The table below lists the elastic constant C13, maximum zone-centre phonon frequency without LO shift, volume per atom and elastic constant C11 of 10 crystals of space group P-6m2. All values were calculated with PET-OMat-S using UPET.

```json
[
  {"crystal": "LiLu2ZnIn2", "C13 (GPa)": 38, "max. phonon at Γ, no LO shift (cm⁻¹)": 386, "volume per atom (Å³)": 22.144, "C11 (GPa)": 102},
  {"crystal": "Cr2BiSb", "C13 (GPa)": 54, "max. phonon at Γ, no LO shift (cm⁻¹)": 229, "volume per atom (Å³)": 21.758, "C11 (GPa)": 104},
  {"crystal": "SrAlSn", "C13 (GPa)": 7, "max. phonon at Γ, no LO shift (cm⁻¹)": 323, "volume per atom (Å³)": 29.863, "C11 (GPa)": 107},
  {"crystal": "Sr2AgAuSb2", "C13 (GPa)": 23, "max. phonon at Γ, no LO shift (cm⁻¹)": 153, "volume per atom (Å³)": 29.071, "C11 (GPa)": 107},
  {"crystal": "Y2Mn2N3Cl3", "C13 (GPa)": 15, "max. phonon at Γ, no LO shift (cm⁻¹)": 568, "volume per atom (Å³)": 18.060, "C11 (GPa)": 123},
  {"crystal": "Al6CuRu", "C13 (GPa)": 52, "max. phonon at Γ, no LO shift (cm⁻¹)": 371, "volume per atom (Å³)": 15.521, "C11 (GPa)": 158},
  {"crystal": "Al5Co3Rh2", "C13 (GPa)": 65, "max. phonon at Γ, no LO shift (cm⁻¹)": 300, "volume per atom (Å³)": 14.067, "C11 (GPa)": 199},
  {"crystal": "ZrCo6NiGe5", "C13 (GPa)": 98, "max. phonon at Γ, no LO shift (cm⁻¹)": 351, "volume per atom (Å³)": 13.043, "C11 (GPa)": 275},
  {"crystal": "CoNi4Cu5", "C13 (GPa)": 96, "max. phonon at Γ, no LO shift (cm⁻¹)": 279, "volume per atom (Å³)": 11.226, "C11 (GPa)": 296},
  {"crystal": "CoNiRu2", "C13 (GPa)": 143, "max. phonon at Γ, no LO shift (cm⁻¹)": 274, "volume per atom (Å³)": 12.364, "C11 (GPa)": 395}
]
```

The elastic constant C11 and the volume per atom tend to move in opposite directions: where the elastic constant C11 is higher, the volume per atom is mostly smaller. We should not read too much into this tendency. For SrAlSn the elastic constant C11 is 107 GPa and for LiLu2ZnIn2 it is 102 GPa, so SrAlSn has the higher elastic constant C11. Its volume per atom, however, is larger, at 29.863 Å³ against 22.144 Å³. The mean elastic constant C11 is 322 GPa for the 3 crystals that contain nickel, and 129 GPa for those that do not. Among the crystals in the table, CoNiRu2 has the highest elastic constant C11 (395 GPa), and LiLu2ZnIn2 has the lowest elastic constant C11 (102 GPa).